# Calculated band gaps for a set of crystals of space group Cm

The table below lists the band gaps of 13 crystals of space group Cm, calculated with TASK in VASP 6.6.1. All calculations start from structures previously relaxed with r2SCAN. The mean atomic mass depends only on the formula, so it is not a result of the calculations.

```
crystal      mean atomic mass (u)  band gap (eV)
In2BAsP2                     62.9            0.6
YScC3N6                      23.1            3.1
Al2InBiP2                    73.3            1.5
LaSc3Bi2O9                   55.7            3.4
CaNbVO6                      31.1            3.2
Nb3VN5                       44.4            0.0
ZnInCuSe3                    80.1            0.7
ZnAlCuSe3                    65.5            1.8
Al5Ga3As4N4                  43.7            0.0
ScZnCuSe3                    68.5            1.7
LuScC3N6                     30.9            3.1
TaV3B4                       47.1            0.0
NbV3N5                       35.1            0.0
```

The mean atomic mass and the band gap appear to vary independently here.